## Results for crystals that contain manganese: density and elastic constant C11

I have now computed density and elastic constant C11 for 10 crystals that contain manganese with SevenNet-0, running SevenNet, and the results are collected in the following table.

```
crystal,structure,density (g/cm³),C11 (GPa)
Ca2MnFeSi2,P-4m2,3.508,114
VMnBi2,P-3m1,9.445,74
Nb2MnCoSb2,R3m,8.398,201
Mn2FeIr,Heusler,11.458,223
ErMnCoSi2,I-4m2,7.463,187
CaMnIrP2,I-4m2,7.534,211
MnFeCo3Ni3,R-3m,8.671,214
MnNiAs,half-Heusler,7.214,120
Mn2NiCuBiSb,P-4m2,8.178,120
MnAu2Sn,Heusler,12.353,86
```

I find the highest density for MnAu2Sn, at 12.353 g/cm³, and the lowest density for Ca2MnFeSi2, at 3.508 g/cm³. The values of elastic constant C11 do not follow the density in any obvious way.